The table below lists Poisson's ratio, Young's modulus and transverse speed of sound for 8 crystals of space group Immm, calculated with MACE-MPA-0 in MACE.

```
crystal    Poisson's ratio  Young's modulus (GPa)  transverse speed of sound (km/s)
Sc3S2N                0.21                    170                               4.3
Li2TiO3               0.22                    208                               5.0
Nb2CuSi2              0.29                    271                               3.9
Co4NiSi10             0.34                    189                               3.8
K2TiO3                0.25                    110                               3.6
Sr2CuS2O              0.34                     59                               2.3
Na2TiO3               0.22                    189                               4.7
Co2NiCu2              0.30                    189                               2.9
```

Values of transverse speed of sound range from 2.3 km/s for Sr2CuS2O to 5.0 km/s for Li2TiO3. In most pairs of crystals, the one with the higher Poisson's ratio has the lower transverse speed of sound. Compare Li2TiO3 and Sc3S2N: Li2TiO3 has the higher Poisson's ratio (0.22, 0.21), yet its transverse speed of sound of 5.0 km/s is higher than that of Sc3S2N, 4.3 km/s.